### Computed density and volume per atom across crystals of two elements

Calculated density and volume per atom are given for 10 crystals of two elements, using r2SCAN+rVV10 as implemented in the unnamed code.

| crystal | density (g/cm³) | volume per atom (Å³) |
|---|---|---|
| K2S (antifluorite) | 1.8 | 33.2 |
| ZrCl4 (P2/c) | 2.8 | 27.2 |
| In2Se3 (P-3m1) | 6.0 | 25.9 |
| Al2Ru (Pn-3m) | 3.4 | 25.0 |
| CrCl3 (C2/m) | 3.0 | 22.2 |
| SnO (P4/nmm) | 6.5 | 17.1 |
| Al2Cu (I4/mcm) | 4.5 | 14.3 |
| GaN (zinc blende) | 6.1 | 11.3 |
| Rh2O3 (tetradymite) | 7.9 | 10.7 |
| NiO (rock salt) | 6.8 | 9.1 |

We find the lowest density for K2S, 1.8 g/cm³, and the highest for Rh2O3, 7.9 g/cm³. Where the density is higher, the volume per atom is usually smaller. Compared with CrCl3, In2Se3 has a higher density (6.0 g/cm³ versus 3.0 g/cm³) and yet a larger volume per atom (25.9 Å³ versus 22.2 Å³). Because density is mean atomic mass over volume per atom, the heavier atoms of In2Se3 (93.31 u on average, against 39.59 u for CrCl3) make it denser than CrCl3, even though its volume per atom is larger. The 3 crystals that contain oxygen have a mean density of 7.1 g/cm³, the others 3.9 g/cm³.